For 13 films with (110) faces, the table gives the density of states near the Fermi level, surface energy and mean nearest-neighbour distance. The calculations used PBE as implemented in SIESTA.

| crystal | crystal structure | film | DOS within 0.2 eV of the Fermi level (states/eV per atom) | surface energy (J/m²) | mean nearest-neighbour distance (Å) |
|---|---|---|---|---|---|
| Ta(110) | bcc | 9.3 Å | 1.32 | 2.539 | 2.7871 |
| CrAu4(110) | I4/m | 4.6 Å | 0.46 | 1.291 | 2.7636 |
| LiAg(110) | CsCl type | 6.7 Å | 0.30 | 0.755 | 2.6949 |
| Ir(110) | fcc | 8.2 Å | 1.24 | 3.266 | 2.6206 |
| AlRu(110) | CsCl type | 10.5 Å | 0.99 | 2.363 | 2.5916 |
| NiRu(110) | P4/mmm | 5.5 Å | 1.72 | 2.738 | 2.5375 |
| CoTe2(110) | Pa-3 | 8.9 Å | 0.76 | 0.598 | 2.5287 |
| Zn2NiCu(110) | P4/mmm | 5.8 Å | 0.52 | 1.845 | 2.4841 |
| AlNi(110) | CsCl type | 10.1 Å | 0.51 | 1.733 | 2.4699 |
| AlCo(110) | CsCl type | 12.0 Å | 0.55 | 2.264 | 2.4469 |
| Co(110) | fcc | 3.7 Å | 1.50 | 2.922 | 2.3182 |
| WMoN(110) | I4_1md | 7.5 Å | 0.60 | 2.799 | 2.0332 |
| Si2C(110) | Imma | 3.8 Å | 0.51 | 1.231 | 1.8406 |

At 2.7871 Å, the mean nearest-neighbour distance of Ta(110) is the largest in the set. The mean nearest-neighbour distance of Si2C(110) is the smallest, at 1.8406 Å. We find no clear link between the surface energy and the mean nearest-neighbour distance here.